## Crystals of three elements, calculated density of states near the Fermi level, degree of spin polarisation near the Fermi level and net spin moment per atom

All values in this table were calculated with r2SCAN, using VASP 6.6.1. It covers the density of states near the Fermi level, degree of spin polarisation near the Fermi level and net spin moment per atom of 11 crystals of three elements. All calculations used structures previously relaxed at the PBEsol level.

```
crystal   structure  DOS within 0.2 eV of the Fermi level (states/eV per atom)  degree of spin polarisation (%)  net moment per atom (μB)
Mn3Zn4W      P4/mmm                                                       0.53                             14.2                     1.315
TiAlO3          R3c                                                       0.51                            100.0                     0.200
YCoNi4         Cmmm                                                       0.69                             56.0                     0.528
ZnCr2Ni      P4/mmm                                                       1.05                             50.6                     1.820
FeNi2Pd         R3m                                                       0.93                             70.0                     1.180
VCrN2        P4/mmm                                                       0.86                             56.3                     0.848
TaMnGe4        C2/m                                                       0.37                              8.8                     0.339
Cr2GaAs        P2_1                                                       0.71                              5.3                     0.894
Zr2CrN     P6_3/mmc                                                       0.49                              8.1                     0.554
Co2NiCu2       Immm                                                       0.73                             56.5                     0.782
Co2NiAg         R3m                                                       0.84                             68.9                     1.058
```

The upper end of the net spin moment per atom range was 1.820 μB, for ZnCr2Ni. The lower end was 0.200 μB, for TiAlO3. In most cases, the crystals with the higher density of states near the Fermi level also showed the larger net spin moment per atom. VCrN2 and Mn3Zn4W went against this trend. VCrN2 had the higher density of states near the Fermi level of the two (0.86 states/eV per atom against 0.53 states/eV per atom), yet its net spin moment per atom was smaller: 0.848 μB against 1.315 μB.